Listed here are 7 crystals of space group P3m1 that contain arsenic with their formation energy, lattice parameter a, density and density of states near the Fermi level, as calculated with WC in SIESTA 5.4.2.

| crystal | formation energy (eV/atom) | a (Å) | density (g/cm³) | DOS within 0.2 eV of the Fermi level (states/eV per atom) |
|---|---|---|---|---|
| AlGa2BAs2N2 | -0.335 | 3.419 | 5.0 | 0.10 |
| AlGa2As2N | -0.317 | 3.735 | 4.9 | 0.07 |
| AlGa2SbAs2N2 | -0.199 | 3.300 | 5.6 | 0.20 |
| AlGa2InAs2N2 | -0.138 | 3.630 | 5.3 | 0.20 |
| GaIn2SbAs2 | -0.126 | 4.328 | 5.5 | 0.08 |
| Ga2InBiAs2 | -0.078 | 4.240 | 6.1 | 0.18 |
| GaSb2AsP2 | 0.111 | 3.868 | 4.5 | 0.23 |

The lattice parameter a ranges from 3.300 Å for AlGa2SbAs2N2 to 4.328 Å for GaIn2SbAs2. A higher formation energy mostly goes with a larger lattice parameter a in this table. Compare GaSb2AsP2 and GaIn2SbAs2. Although the formation energy of GaSb2AsP2 (0.111 eV/atom) is higher than that of GaIn2SbAs2 (-0.126 eV/atom), the lattice parameter a of GaSb2AsP2 (3.868 Å) is smaller than that of GaIn2SbAs2 (4.328 Å).